### Computed values for crystals of space group P2_1/m: minimum direct gap and volume per atom

This table covers 14 crystals of space group P2_1/m. For each, the minimum direct gap and volume per atom were computed with rev-vdW-DF2. VASP was used.

| crystal | minimum direct gap (eV) | volume per atom (Å³) |
|---|---|---|
| Sn2TeSe | 0.5 | 29.68 |
| Ge4TeSe3 | 0.5 | 24.67 |
| P4S5 | 2.1 | 22.49 |
| HfS3 | 1.2 | 20.23 |
| HfS2 | 1.3 | 19.67 |
| W2SeS3 | 1.4 | 18.69 |
| Mo2SeS3 | 1.3 | 18.55 |
| TiS3 | 0.3 | 18.34 |
| Pb3SO6 | 2.9 | 16.53 |
| MgSnO2 | 2.3 | 16.18 |
| PbSeO3 | 2.9 | 15.95 |
| SbAsO4 | 3.2 | 14.83 |
| MoO3 | 2.6 | 12.75 |
| CrWO6 | 1.5 | 12.20 |

On the whole, the volume per atom is smaller in crystals whose minimum direct gap is larger. The trend is not without exceptions. Against this tendency, the volume per atom of P4S5 (22.49 Å³) is larger than that of TiS3 (18.34 Å³), although P4S5 has a larger minimum direct gap (2.1 eV against 0.3 eV).